Zinc-doped crystals compared by distance to the site's neighbours and change in volume per atom

The following table gives calculated values of distance to the site's neighbours and change in volume per atom for 11 zinc-doped crystals. All values were obtained with PBE in Quantum ESPRESSO.

| crystal | crystal structure | defect | mean distance to neighbours (Å) | change in volume (%) |
|---|---|---|---|---|
| AlB2P3 | P3m1 | Zn-doped, cell of 24 atoms | 2.25 | 3.655 |
| Li2TaNbO6 | R3 | Zn-doped, cell of 40 atoms | 2.20 | 0.809 |
| Sc2AlN3 | P4/nmm | Zn-doped, cell of 48 atoms | 2.25 | 0.651 |
| Ru | fcc | Zn-doped, cell of 27 atoms | 2.74 | 0.183 |
| Mo3Si | Pm-3n | Zn-doped, cell of 32 atoms | 2.76 | 0.264 |
| In | fcc | Zn-doped, cell of 27 atoms | 3.31 | -1.190 |
| BaAgAs | P6_3/mmc | Zn-doped, cell of 24 atoms | 2.59 | -0.210 |
| Al2CoNi | P4/mmm | Zn-doped, cell of 32 atoms | 2.56 | 1.168 |
| Ga2O3 | R-3c | Zn-doped, cell of 40 atoms | 2.10 | 0.535 |
| AlPt3 | Cu3Au type | Zn-doped, cell of 32 atoms | 2.78 | 0.073 |
| LiF | I4/mmm | Zn-doped, +0.5% biaxial strain in the (001) plane, cell of 32 atoms | 2.25 | 4.609 |

- Crystals with a larger distance to the site's neighbours tend, on the whole, to have a smaller change in volume per atom.
- One departure concerns Zn-doped AlB2P3 and Zn-doped Ga2O3. With a distance to the site's neighbours of 2.25 Å, Zn-doped AlB2P3 exceeds Zn-doped Ga2O3 (2.10 Å), while its change in volume per atom, at 3.655 %, is larger than that of Zn-doped Ga2O3, at 0.535 %.
- Another such case is that of Zn-doped Mo3Si and Zn-doped BaAgAs. The distance to the site's neighbours of Zn-doped Mo3Si, 2.76 Å, is larger than that of Zn-doped BaAgAs, 2.59 Å, whereas the change in volume per atom of Zn-doped Mo3Si (0.264 %) is larger than that of Zn-doped BaAgAs (-0.210 %).
- At the extremes of the table are Zn-doped LiF, whose change in volume per atom of 4.609 % is the largest change in volume per atom listed, and Zn-doped In, whose change in volume per atom of -1.190 % is the smallest change in volume per atom.